The table gives volume per atom, minimum optical phonon frequency and maximum zone-centre phonon frequency without LO shift for 11 crystals of space group I422, calculated with MACE-MPA-0 in MACE.

| crystal | volume per atom (Å³) | min. optical phonon at Γ (cm⁻¹) | max. phonon at Γ, no LO shift (cm⁻¹) |
|---|---|---|---|
| Co10B4TeC | 9.3 | 76.9 | 554.5 |
| LiCr2InF8 | 12.1 | -71.2 | 474.6 |
| Al4CuIr | 15.3 | 133.0 | 345.0 |
| Al4NiPt | 15.2 | 132.0 | 314.5 |
| Al4CuAg | 16.4 | 96.0 | 294.3 |
| ScNbSn4 | 23.7 | 51.4 | 240.5 |
| Zr4CoAu | 20.0 | 56.1 | 208.4 |
| GaIn3Te4 | 32.5 | -30.5 | 180.9 |
| KLiSn4Br10 | 32.8 | -150.9 | 178.4 |
| In4CuAg | 21.8 | 50.5 | 160.3 |
| KLiSn4I10 | 39.9 | -163.9 | 140.4 |

As a rule, though with exceptions, a crystal with a higher maximum zone-centre phonon frequency without LO shift here has a smaller volume per atom. One exception: GaIn3Te4 has a higher maximum zone-centre phonon frequency without LO shift than In4CuAg, 180.9 cm⁻¹ against 160.3 cm⁻¹, but a larger volume per atom, 32.5 Å³ against 21.8 Å³. Mean volume per atom: 32.1 Å³ for the 3 crystals that contain tin, 17.8 Å³ for the rest.

Imaginary frequencies are given as negative numbers in the table. One such value is enough to show the structure is unstable in this form. A calculated crystal is not necessarily one that can be made, and some of those here exist only on paper.